### Crystals that contain vanadium: net spin moments per atom

Calculations with r2SCAN in Quantum ESPRESSO 7.5 gave the net spin moments per atom of the 11 crystals that contain vanadium listed here. The geometries used here came from an earlier relaxation with PBEsol. The column of mean atomic masses was obtained from the formulas, not from the calculations.

| crystal | mean atomic mass (u) | net moment per atom (μB) |
|---|---|---|
| Ti2TaVS8 (Cmm2) | 48.68 | 0.15 |
| VO2 (rutile) | 27.65 | 0.33 |
| ZrV (CsCl type) | 71.08 | 0.00 |
| VAg4 (C2/m) | 96.48 | 0.00 |
| ZrVCN (P3m1) | 42.05 | 0.29 |
| VSiC2 (P3m1) | 25.76 | 0.25 |
| Ba2NbVO6 (P4/mmm) | 51.45 | 0.18 |
| Li4VH4 (I4/m) | 9.19 | 0.33 |
| TiVCrN3 (P-3m1) | 32.14 | 0.59 |
| TiVCN (P3m1) | 31.21 | 0.36 |
| Hf2NbVO8 (Cmm2) | 52.40 | 0.17 |

A higher mean atomic mass mostly went together with a smaller net spin moment per atom. The tendency did not hold for TiVCrN3 and VSiC2. With a higher mean atomic mass (32.14 u against 25.76 u), TiVCrN3 nevertheless had the larger net spin moment per atom of the two (0.59 μB against 0.25 μB). Taken separately, the 3 crystals that contain nitrogen averaged 0.41 μB in net spin moment per atom, while the others averaged 0.18 μB.